## Calculated band gaps of crystals of three elements

For 18 crystals of three elements, we calculated the band gaps with PBEsol, using FLEUR MaX-R8.1, and gathered the results in the table. For the geometry, an earlier relaxation with HSE06 was used. Unlike the other properties, the mean atomic mass needs no calculation beyond simple arithmetic, since it comes straight from the formula. As a rule, the band gaps from PBEsol are smaller than measured values.

\begin{tabular}{lrr}
\hline
crystal & band gap (eV) & mean atomic mass (u) \\
\hline
NbAgN2 (R-3m) & 0.704 & 57.20 \\
Li4IN (R-3m) & 1.688 & 28.11 \\
ZrNiO3 (R-3) & 1.049 & 39.58 \\
BaReF6 (R-3m) & 1.608 & 54.69 \\
MnCdTe2 (P-4m2) & 0.297 & 105.64 \\
CuScO2 (R-3m) & 2.213 & 35.12 \\
CdPbO3 (R-3) & 0.000 & 73.52 \\
Ba4CaO5 (I4/m) & 2.107 & 66.94 \\
ZnSnP2 (I-42d) & 0.767 & 61.51 \\
SrSiO3 (cubic perovskite) & 2.963 & 32.74 \\
VSnO4 (Cmmm) & 0.000 & 38.94 \\
RePbF6 (R-3m) & 1.265 & 63.42 \\
B2AsN (P-4m2) & 0.000 & 27.64 \\
Mg5HgO6 (P-6m2) & 0.000 & 34.84 \\
LiInS2 (R-3m) & 1.648 & 46.47 \\
Sr3CdO4 (Pm-3m) & 0.571 & 54.91 \\
MgSn2S3 (Immm) & 0.000 & 59.65 \\
SrCaF4 (P4/mmm) & 6.774 & 33.95 \\
\hline
\end{tabular}

Split the table in two. The 3 crystals that contain strontium average 3.436 eV in band gap, the others 0.890 eV. In this table, mean atomic mass and band gap show no clear connection.